Here are 11 films with (010) faces, each with its work function, mean nearest-neighbour distance and surface energy. The numbers come from calculations with LDA, run in SIESTA.

| crystal | crystal structure | film | work function (eV) | mean nearest-neighbour distance (Å) | surface energy (J/m²) |
|---|---|---|---|---|---|
| Hf4ZnSn(010) | C2/m | 3.6 Å | 3.391 | 2.79 | 2.19 |
| TiAl2(010) | Cmmm | 6.0 Å | 4.177 | 2.70 | 1.95 |
| TiNbMo2(010) | Imm2 | 6.6 Å | 4.353 | 2.63 | 2.99 |
| Ga(010) | Cmce | 3.8 Å | 4.208 | 2.62 | 0.86 |
| VNi2(010) | Immm | 8.8 Å | 4.496 | 2.43 | 3.71 |
| PdSi(010) | Pnma | 5.2 Å | 4.744 | 2.38 | 1.77 |
| NiPtGe2(010) | P2_1/m | 7.2 Å | 4.801 | 2.36 | 1.81 |
| NiPtSi2(010) | Pmc2_1 | 11.7 Å | 4.788 | 2.30 | 2.61 |
| CoNiSi2(010) | Pmn2_1 | 5.2 Å | 5.018 | 2.25 | 3.16 |
| Hf4CN(010) | Cmmm | 7.6 Å | 3.004 | 2.19 | 2.64 |
| ZnNiS4(010) | P2_1/c | 8.6 Å | 4.943 | 2.18 | 0.59 |

The surface energy spans a range from 0.59 J/m² for ZnNiS4(010) to 3.71 J/m² for VNi2(010). Sorting the crystals by work function does not sort them by surface energy in any recognisable way. By work function, CoNiSi2(010) and ZnNiS4(010) are close to twins, at 5.018 eV and 4.943 eV. By surface energy, they are clearly apart, at 3.16 J/m² and 0.59 J/m².